# Computed values for films that contain tin: band gap and electron affinity

Here we have 17 films that contain tin. For each one the table gives the band gap and electron affinity. These are calculated values, from LDA runs in VASP 6.6.1. A note on structures. These were relaxed with PBE before the calculations here.

| crystal | crystal structure | film | band gap (eV) | electron affinity (eV) |
|---|---|---|---|---|
| Cs2SnI6(111) | Fm-3m | 20.9 Å | 0.26 | 5.630 |
| Si2Sn(11-20) | P-3m1 | 8.3 Å, H-capped | 1.16 | 3.686 |
| Si3Sn(11-20) | R3m | 8.1 Å, H-capped | 1.09 | 3.721 |
| SnSiO4(110) | C222_1 | 15.8 Å | 2.41 | 6.174 |
| Si4GeSn(010) | Imm2 | 4.0 Å, H-capped | 1.45 | 3.491 |
| Si2GeSn(11-20) | P3m1 | 6.2 Å, H-capped | 1.87 | 3.338 |
| CsKSnCl6(110) | F-43m | 14.9 Å | 2.47 | 4.932 |
| Sn2Sb2Se5(010) | Cm | 5.9 Å | 1.09 | 3.974 |
| SnPbSe2(11-20) | R-3m | 8.7 Å | 0.79 | 4.025 |
| MgSn2O3(010) | P2_1/m | 4.0 Å | 2.35 | 2.754 |
| SiGe2Sn(001) | C2/m | 7.1 Å, H-capped | 0.89 | 3.933 |
| SnS(110) | Pnma | 5.7 Å | 0.95 | 4.608 |
| BeSnAs2(11-20) | R3m | 8.0 Å | 0.33 | 4.790 |
| Ge2SnTe3(010) | Cm | 4.3 Å | 0.58 | 4.282 |
| SnPb4S5(100) | I4/mmm | 8.5 Å | 1.08 | 3.690 |
| Rb2SnBr6(111) | Fm-3m | 12.7 Å | 1.36 | 5.227 |
| PbSnS2(110) | Pmc2_1 | 14.8 Å | 1.14 | 3.899 |

Now compare electron affinity and band gap. In this table there is no clear relation between them. In this set, CsKSnCl6(110) has the largest band gap: 2.47 eV. Cs2SnI6(111) lies at the other end, with 0.26 eV.